Below are 7 crystals of space group F-43m that contain oxygen with their band gap, formation energy, lattice parameter a and net spin moment per atom. Each value was calculated in VASP 6.6.1 with PBE.

```
crystal     band gap (eV)  formation energy (eV/atom)   a (Å)  net moment per atom (μB)
LiTi4TlO8             0.0                       −2.52  8.8464                      0.06
SrNbCrGeO6            0.5                       −2.19  7.8787                      0.30
SrNbCrSnO6            0.7                       −2.30  7.9434                      0.30
SrNbCrPbO6            0.8                       −2.34  7.9657                      0.30
Li5V4O8               0.0                       −2.09  8.4307                      0.53
MnFe5O8               0.0                       −1.32  8.4225                      0.64
CdFe5O8               0.0                       −1.16  8.6264                      1.00
```

In most cases, the formation energy is higher where the net spin moment per atom is larger. This is a tendency, not a rule.

Band gaps from PBE are usually smaller than measured ones.